The table lists minimum direct gap and electron affinity for 6 films with (001) faces, calculated with rSCAN in GPAW. Relaxation of the structures had been done separately with PBEsol.

```
crystal,crystal structure,film,minimum direct gap (eV),electron affinity (eV)
Si(001),diamond,"21.7 Å, H-capped",1.0,3.996
ZnO(001),rock salt,10.7 Å,2.9,3.974
Al2O3(001),C2/m,10.9 Å,3.4,3.530
Ge(001),diamond,"10.0 Å, H-capped",1.5,3.479
LiAlO2(001),P4_12_12,9.4 Å,4.5,2.197
CsSrBr3(001),Pnma,8.1 Å,4.8,1.922
```

- The electron affinity ranges from 1.922 eV for CsSrBr3(001) to 3.996 eV for Si(001).
- A larger minimum direct gap mostly goes with a smaller electron affinity in this table.
- Compared with Ge(001), ZnO(001) has a larger minimum direct gap (2.9 eV against 1.5 eV) but a larger electron affinity (3.974 eV against 3.479 eV), contrary to the tendency.